**Summary of effective electron mass and minimum direct gap for crystals that contain oxygen**

Calculations with HISS in the unnamed plane-wave code gave the effective electron mass and minimum direct gap listed here for 8 crystals that contain oxygen. All structures had first been relaxed with HSE06. The mean atomic mass was not a calculated result but followed from the formula.

| crystal | electron mass (mₑ) | mean atomic mass (u) | minimum direct gap (eV) |
|---|---|---|---|
| Zn2GaNO2 (Cmc2_1) | 0.257 | 41.08 | 3.4 |
| Y2ZnNiO6 (R-3) | 1.473 | 39.79 | 3.7 |
| BiFeO3 (R3c) | 1.636 | 62.56 | 4.3 |
| Ba3MoO6 (C2/m) | 0.801 | 60.39 | 4.4 |
| MgTiO3 (R3c) | 1.668 | 24.03 | 6.2 |
| Ca2Ge3O8 (C2/m) | 0.398 | 32.77 | 6.5 |
| La2MgHfO6 (R-3) | 1.478 | 57.66 | 7.2 |
| SiO2 (C222_1) | 0.585 | 20.03 | 8.4 |

The smallest effective electron mass in the table belonged to Zn2GaNO2 (0.257 mₑ), the largest to MgTiO3 (1.668 mₑ). The values showed no evident connection between mean atomic mass and effective electron mass.